For 11 point defects in crystals that contain cadmium, UPET calculations at the PET-OMat-S level give the outward shift of the neighbours, maximum shift of a host atom and defect formation energy shown below.

```
crystal     crystal structure                                                                           defect  mean outward shift of neighbours (Å)  max. shift of a host atom (Å)  defect formation energy (eV)
Cd3Se2S                    Cm                                       Cd vacancy (site 5 of 6), cell of 23 atoms                                -0.129                            0.2                          3.32
ZnCdTeSe                   Cm  Zn-on-Cd antisite, +2.25% biaxial strain in the (11-20) plane, cell of 32 atoms                                -0.148                            0.2                          0.06
HgCdSe2                  P3m1                                                     Hg vacancy, cell of 35 atoms                                -0.197                            0.2                          1.93
ZnCd3Te2S2               Cmm2                                              Cd-on-Te antisite, cell of 32 atoms                                -0.171                            1.0                          1.97
Mg2Zn3CdS6               P3m1                                       Mg vacancy (site 2 of 2), cell of 35 atoms                                -0.054                            0.1                          5.26
Cd4SeS3                  Pmm2                                                     Se vacancy, cell of 31 atoms                                -0.205                            0.7                          2.59
ZnCd6S7                    R3                                        S vacancy (site 1 of 3), cell of 27 atoms                                -0.205                            0.6                          2.55
BeCdGe2As4                I-4                                              As-on-Cd antisite, cell of 32 atoms                                 0.013                            0.1                          1.44
Mg5Cd                    C2/m                                                     Cd vacancy, cell of 35 atoms                                -0.026                            0.1                          0.81
CdPbTeSe                  R3m      Se-on-Te antisite, +3% biaxial strain in the (0001) plane, cell of 28 atoms                                -0.144                            0.2                         -0.32
CdSnAs2                 P-4m2                                                     Sn vacancy, cell of 31 atoms                                -0.407                            0.4                          3.03
```

Of all entries, the As-on-Cd antisite in BeCdGe2As4 has the largest outward shift of the neighbours (0.013 Å) and the Sn vacancy in CdSnAs2 the smallest (-0.407 Å). Crystals with a larger maximum shift of a host atom mostly have a smaller outward shift of the neighbours. The Cd-on-Te antisite in ZnCd3Te2S2 and the Sn vacancy in CdSnAs2 break the pattern. The maximum shift of a host atom of the Cd-on-Te antisite in ZnCd3Te2S2 is larger (1.0 Å against 0.4 Å), but its outward shift of the neighbours is larger (-0.171 Å against -0.407 Å). All defects are neutral, with energies referring to atoms exchanged with the pure elements.